Computed band gap, energy above the bulk and mean nearest-neighbour distance for a set of sheets that contain sulfur

For 15 sheets that contain sulfur, the band gap, energy above the bulk and mean nearest-neighbour distance were calculated with r2SCAN+D3(BJ), using the unnamed plane-wave code. The results are given in the table below.

| crystal | form | band gap (eV) | energy above the bulk (J/m²) | mean nearest-neighbour distance (Å) |
|---|---|---|---|---|
| WMo2S6 | 2 layers | 1.21 | 0.47 | 2.4003 |
| Hg3AsSe3SI | 2 layers | 1.54 | 0.41 | 2.5082 |
| TiS5 | single layer | 0.00 | 0.33 | 2.2515 |
| SiS2 | 2 layers | 1.75 | 0.34 | 2.3018 |
| Hf2Te3S | 2 layers | 0.00 | 0.28 | 2.6992 |
| Mo2SeS3 | single layer | 1.72 | 0.44 | 2.4198 |
| VS2 | 4 layers | 0.00 | 0.52 | 2.3355 |
| TaVS5 | 2 layers | 0.00 | 0.26 | 2.2291 |
| NbIr2BiS8 | single layer | 0.38 | 0.37 | 2.4173 |
| ZrS3 | 2 layers | 1.48 | 0.38 | 2.3363 |
| Mo3TeSeS4 | 3 layers | 0.50 | 0.48 | 2.4444 |
| NbWSe2S2 | 3 layers | 0.00 | 0.56 | 2.4585 |
| TaS2 | 3 layers | 0.00 | 0.48 | 2.4648 |
| Nb2PdSe2S4 | single layer | 0.00 | 0.44 | 2.4270 |
| WS2 | 5 layers | 1.16 | 0.48 | 2.4046 |

No consistent pattern links the band gap to the mean nearest-neighbour distance here. Averaged over the 3 crystals that contain niobium, the band gap is 0.13 eV, compared with 0.78 eV for the rest.